What follows is a table of 10 gallium-doped crystals that contain silicon with their substitution energy, distance to the site's neighbours and change in volume per atom, each value calculated with MACE-MPA-0 in MACE 0.3.16.

```json
[
  {"crystal": "NiSi2", "crystal structure": "fluorite", "defect": "Ga-doped, cell of 24 atoms", "substitution energy (eV)": -0.1, "mean distance to neighbours (Å)": 2.4088, "change in volume (%)": 0.619},
  {"crystal": "Ba5Si3", "crystal structure": "P4/ncc", "defect": "Ga-doped, cell of 32 atoms", "substitution energy (eV)": 0.1, "mean distance to neighbours (Å)": 2.4207, "change in volume (%)": 0.611},
  {"crystal": "SnGeSiC", "crystal structure": "P6_3mc", "defect": "Ga-doped, cell of 32 atoms", "substitution energy (eV)": 0.3, "mean distance to neighbours (Å)": 2.4413, "change in volume (%)": -0.297},
  {"crystal": "ZrCuSi2", "crystal structure": "P4/nmm", "defect": "Ga-doped, cell of 32 atoms", "substitution energy (eV)": 0.4, "mean distance to neighbours (Å)": 2.7444, "change in volume (%)": 0.323},
  {"crystal": "NbSi2", "crystal structure": "I4/mmm", "defect": "Ga-doped, cell of 27 atoms", "substitution energy (eV)": 0.5, "mean distance to neighbours (Å)": 2.7228, "change in volume (%)": 0.458},
  {"crystal": "LaRhSi", "crystal structure": "P2_13", "defect": "Ga-doped, cell of 24 atoms", "substitution energy (eV)": 0.7, "mean distance to neighbours (Å)": 2.4516, "change in volume (%)": 0.615},
  {"crystal": "ThTc2Si2", "crystal structure": "I4/mmm", "defect": "Ga-doped, +1.6% biaxial strain in the (001) plane, cell of 25 atoms", "substitution energy (eV)": 1.1, "mean distance to neighbours (Å)": 2.5404, "change in volume (%)": 0.970},
  {"crystal": "Hf3Si3N8", "crystal structure": "C2", "defect": "Ga-doped, cell of 28 atoms", "substitution energy (eV)": 1.2, "mean distance to neighbours (Å)": 2.0450, "change in volume (%)": 2.649},
  {"crystal": "Si3N4", "crystal structure": "I-43d", "defect": "Ga-doped, cell of 28 atoms", "substitution energy (eV)": 2.5, "mean distance to neighbours (Å)": 1.9082, "change in volume (%)": 1.660},
  {"crystal": "Y2Si2O7", "crystal structure": "C2/m", "defect": "Ga-doped, cell of 33 atoms", "substitution energy (eV)": 4.4, "mean distance to neighbours (Å)": 1.8356, "change in volume (%)": 2.540}
]
```

No crystal in the table has a substitution energy above that of Ga-doped Y2Si2O7, which is 4.4 eV, or below that of Ga-doped NiSi2, which is -0.1 eV. The substitution energy follows the change in volume per atom fairly well, in the sense that crystals whose change in volume per atom is larger mostly have a higher substitution energy too. Ga-doped NiSi2 and Ga-doped ZrCuSi2 go against the trend. With a change in volume per atom of 0.619 %, Ga-doped NiSi2 lies above Ga-doped ZrCuSi2 at 0.323 %, while its substitution energy is lower, at -0.1 eV against 0.4 eV.

These are neutral defects, and their energies assume the atoms are exchanged with the pure elements.